**Point defects in crystals that contain tellurium: calculated defect formation energy and outward shift of the neighbours**

Calculations with PBE+D3(BJ) in the unnamed plane-wave code give the defect formation energy and outward shift of the neighbours listed below for 8 point defects in crystals that contain tellurium.

```
crystal	crystal structure	defect	defect formation energy (eV)	mean outward shift of neighbours (Å)
Bi2Sb4Te9	Cm	Te vacancy (site 1 of 9), cell of 29 atoms	1.51	-0.175
Bi4Te2Se	R-3m	Se vacancy, cell of 27 atoms	2.17	-0.108
Mo4TeSe7	P3m1	Mo vacancy (site 1 of 4), cell of 47 atoms	3.71	-0.080
Bi2Te3	R-3m	Bi vacancy, cell of 34 atoms	1.97	-0.019
BiSb3Te5Se	R3m	Se-on-Sb antisite (site 2 of 3), cell of 30 atoms	1.28	0.002
Ga2TeSe	P6_3mc	Te-on-Se antisite, cell of 72 atoms	0.42	0.092
Hf3TaTeSe7	P3m1	Se vacancy (site 7 of 7), cell of 35 atoms	3.69	0.269
HfTe2	CdI2 type	Te vacancy, cell of 26 atoms	1.84	0.293
```

The outward shift of the neighbours ranges from -0.175 Å for the Te vacancy in Bi2Sb4Te9 to 0.293 Å for the Te vacancy in HfTe2. There is no clear tendency linking the outward shift of the neighbours to the defect formation energy here. Among the crystals listed, 4 contain bismuth. Their mean outward shift of the neighbours is -0.075 Å, compared with 0.143 Å for the rest.